### Results for crystals that contain indium: mean nearest-neighbour distance, Young's modulus and formation energy

For 11 crystals that contain indium I calculated the mean nearest-neighbour distance, Young's modulus and formation energy with PBE+D3(BJ), using VASP. The results are in the table.

| crystal | structure | mean nearest-neighbour distance (Å) | Young's modulus (GPa) | formation energy (eV/atom) |
|---|---|---|---|---|
| InBAsN | P-6m2 | 2.01 | 66.19 | 0.505 |
| InBPN | R3m | 1.81 | 190.96 | -0.201 |
| InTe | P6_3/mmc | 2.82 | 32.35 | -0.265 |
| InSbSe3 | R3m | 2.77 | 44.82 | -0.394 |
| GaIn3Se2S2 | P3m1 | 2.56 | 40.77 | -0.526 |
| NaInI4 | P3m1 | 3.09 | 8.05 | -0.855 |
| InSbI3Cl3 | P3 | 2.72 | 15.20 | -0.894 |
| NaInBr4 | P3m1 | 2.88 | 21.99 | -1.001 |
| AlInAg2Cl8 | P-1 | 2.44 | 22.56 | -1.082 |
| LiInO2 | P4/nmm | 1.99 | 118.15 | -1.720 |
| ScInO3 | P3m1 | 2.07 | 79.23 | -2.412 |

There was a general tendency for a larger mean nearest-neighbour distance to go with a lower Young's modulus. One exception was InSbSe3: its mean nearest-neighbour distance was larger than that of AlInAg2Cl8 (2.77 Å against 2.44 Å), yet its Young's modulus was higher (44.82 GPa against 22.56 GPa). InTe and InSbI3Cl3 broke the trend as well: InTe had the larger mean nearest-neighbour distance (2.82 Å against 2.72 Å), yet its Young's modulus was higher than that of InSbI3Cl3 (32.35 GPa against 15.20 GPa). In terms of Young's modulus, InBPN was at the top with 190.96 GPa and NaInI4 at the bottom with 8.05 GPa.